Calculated values of the volume per atom, density and shear modulus are presented for 13 crystals of space group P4/mmm. The calculations were carried out with UPET at the PET-OMat-S+D3(BJ) level. The mean atomic mass listed in the table is obtained from the composition alone and not from the calculations.

| crystal | volume per atom (Å³) | density (g/cm³) | mean atomic mass (u) | shear modulus (GPa) |
|---|---|---|---|---|
| CsRbCa2I6 | 45.4 | 3.88 | 106 | 9 |
| CsNaPb2Br6 | 42.4 | 4.11 | 105 | 9 |
| LiMg6InO8 | 9.8 | 4.19 | 25 | 104 |
| CsRbSn2I6 | 47.4 | 4.26 | 122 | 8 |
| CsPbBrCl2 | 38.1 | 4.28 | 98 | 9 |
| Mg3ZnO4 | 9.5 | 4.42 | 25 | 110 |
| CsPbBr2Cl | 39.9 | 4.46 | 107 | 9 |
| YSc5N6 | 11.8 | 4.66 | 33 | 151 |
| YScN2 | 12.9 | 5.21 | 40 | 138 |
| BaCaZr2O6 | 14.4 | 5.25 | 46 | 80 |
| Sc2AlInN4 | 11.0 | 5.42 | 36 | 136 |
| BaSrZr2O6 | 14.6 | 5.72 | 50 | 92 |
| Al2GaInN4 | 9.9 | 6.20 | 37 | 139 |

Of the crystals considered, YSc5N6 has the highest shear modulus, at 151 GPa, whereas CsRbSn2I6 has the lowest, at 8 GPa. The shear modulus and the mean atomic mass broadly move in opposite directions: where the former is higher, the latter is usually lower. Al2GaInN4 and LiMg6InO8 run counter to this tendency. The shear modulus of Al2GaInN4 (139 GPa) exceeds that of LiMg6InO8 (104 GPa), whereas the mean atomic mass of Al2GaInN4 (37 u) is higher than that of LiMg6InO8 (25 u).